Calculated Young's modulus, elastic constant C11 and elastic constant C33 of crystals that contain hafnium

The table lists the Young's modulus, elastic constant C11 and elastic constant C33 of 18 crystals that contain hafnium. The values were calculated with MACE-MPA-0 in MACE.

```
crystal     structure  Young's modulus (GPa)  C11 (GPa)  C33 (GPa)
HfWTe8           P422                     58       74.6         82
ZrHfSi2S8       I-4m2                     75      104.2        168
HfTiWC          P-6m2                    157      272.2        288
HfWSiC            R3m                    162      276.5        175
HfWSi            I4mm                    164      279.1        176
Hf2VRu         P4/mmm                    168      254.3        257
Hf3Nb3Si2         R32                    201      275.7        271
Sr2ZrHfO6        P4/m                    230      238.4        341
Zr3HfO8          R-3m                    232      347.7        293
BaSr2Hf3O9     P4/mmm                    245      321.6        320
Zr2Hf3O10      I4/mmm                    255      365.1        550
ZrHf2SnO8         R3m                    256      372.6        291
HfNbCrN3         P3m1                    290      427.1        363
HfTiVN3          I4mm                    317      454.0        389
Hf2VN3          P-3m1                    322      422.4        412
Zr3Hf2N5       I4/mmm                    327      420.6        492
Hf2TaNbC4      P4/mmm                    521      598.4        647
HfTa2C3         P-3m1                    562      640.8        638
```

The elastic constant C33 and the Young's modulus tend to rise together. A higher elastic constant C33 usually goes with a higher Young's modulus. Sr2ZrHfO6 goes against this tendency when set beside ZrHf2SnO8. Its elastic constant C33 is higher (341 GPa against 291 GPa). Its Young's modulus is lower (230 GPa against 256 GPa). The table holds 4 crystals that contain tungsten. The mean elastic constant C33 is 180 GPa for these and 388 GPa for the rest. The lowest elastic constant C33 is found for HfWTe8, with 82 GPa. The highest is found for Hf2TaNbC4, with 647 GPa.